### Computed substitution energy, maximum atomic spin moment and density of states near the Fermi level, point defects in crystals that contain cobalt

Calculations with PBEsol in VASP gave the substitution energy, maximum atomic spin moment and density of states near the Fermi level shown below for 16 point defects in crystals that contain cobalt.

\begin{tabular}{lrrrrr}
\hline
crystal & crystal structure & defect & substitution energy (eV) & max. spin moment of an atom (μB) & DOS within 0.4 eV of the Fermi level (states/eV per atom) \\
\hline
VCoSb & half-Heusler & W-doped, cell of 24 atoms & 1.394 & 1.42 & 1.01 \\
Co2Cu & P-3m1 & Zn-doped, cell of 27 atoms & -0.030 & 1.54 & 0.88 \\
MnBe2Co & Heusler & Al-doped, cell of 32 atoms & 0.706 & 2.63 & 0.45 \\
TaCo4Ir & F-43m & Rh-doped, cell of 24 atoms & 0.449 & 1.27 & 1.38 \\
MnCoTe & half-Heusler & Ni-doped, cell of 24 atoms & -0.062 & 3.52 & 0.39 \\
CoS2 & Pa-3 & P-doped, cell of 24 atoms & -0.468 & 0.71 & 0.58 \\
AlCoCu & half-Heusler & Mn-doped, cell of 24 atoms & -0.009 & 1.14 & 1.00 \\
Co & fcc & Al-doped, cell of 27 atoms & -1.036 & 1.64 & 1.11 \\
Fe4CoNi2Pt & P4/mmm & Ga-doped, cell of 32 atoms & -0.593 & 2.57 & 0.90 \\
Al3CoCuIr & P4mm & Si-doped, cell of 24 atoms & 0.773 & 0.35 & 0.32 \\
Cr2CoO4 & spinel & Ga-doped, cell of 28 atoms & -2.125 & 2.83 & 0.32 \\
Fe8Co3Ni & Pm-3m & Ge-doped, cell of 24 atoms & -1.503 & 2.69 & 0.90 \\
CoO & R-3m & Ga-doped, cell of 28 atoms & -1.596 & 2.30 & 0.82 \\
CoCu & NiAs type & Fe-doped, cell of 36 atoms & -0.104 & 2.56 & 1.01 \\
TaNbCo4 & F-43m & Hf-doped, cell of 24 atoms & -0.434 & 0.25 & 1.42 \\
MnCo2Si & Heusler & Sn-doped, cell of 32 atoms & 1.828 & 3.01 & 0.40 \\
\hline
\end{tabular}

The substitution energy does not follow the maximum atomic spin moment in any clear way here.

Conventions: neutral defects, atoms exchanged with the pure elements.